## Table of c-axis lattice thermal conductivity at 300 K, minimum direct gap and density for crystals of space group I4_1md

This page collects c-axis lattice thermal conductivity at 300 K, minimum direct gap and density for 6 crystals of space group I4_1md. All values come from r2SCAN calculations in the unnamed plane-wave code.

```
crystal  c-axis lattice thermal conductivity at 300 K (W/(m K))  minimum direct gap (eV)  density (g/cm³)
GeSnO4                                                     23.9                    1.921             6.60
Al2S3                                                       7.6                    3.685             2.07
TiSnO4                                                      6.5                    2.196             5.66
Al2Se3                                                      3.6                    3.109             3.47
Ga2Se3                                                      2.4                    2.289             4.44
In2S3                                                       1.9                    2.290             3.51
```

Of all crystals in the table, GeSnO4 has the highest density (6.60 g/cm³) and Al2S3 the lowest (2.07 g/cm³). The minimum direct gap and the density put the crystals in strictly opposite orders.